The table below lists the ionisation energy, minimum direct gap and electron affinity of 9 films that contain oxygen. All values were calculated with PBE+D3 in SIESTA 5.4.2. The crystal structures were relaxed beforehand with PBE, a different method from the one used for the values here.

```
crystal	crystal structure	film	ionisation energy (eV)	minimum direct gap (eV)	electron affinity (eV)
In2O3(0001)	R-3c	9.8 Å	6.45	1.38	5.072
SnO2(0001)	P3_221	10.6 Å	7.36	1.79	5.588
Ga2O3(100)	C2/m	12.1 Å	6.97	1.94	5.047
In2Si2O7(110)	C2/m	10.5 Å	7.11	2.13	5.130
MgZnO2(11-20)	P3m1	9.9 Å	5.49	2.13	3.358
Mg4CdO5(010)	Immm	4.4 Å	5.00	2.21	2.784
CaLaAlO4(100)	I4mm	9.3 Å	4.35	3.01	1.368
Al2O3(10-11)	R-3c	4.0 Å	7.07	3.47	3.762
CsClO4(001)	F-43m	4.0 Å	6.51	5.89	0.642
```

The minimum direct gap ranges from 1.38 eV for In2O3(0001) to 5.89 eV for CsClO4(001). The electron affinity and the minimum direct gap tend to run in opposite directions here. Where the electron affinity is larger, the minimum direct gap is mostly smaller. One exception is Al2O3(10-11). Its electron affinity is larger than that of Mg4CdO5(010) (3.762 eV against 2.784 eV), yet its minimum direct gap is larger (3.47 eV against 2.21 eV).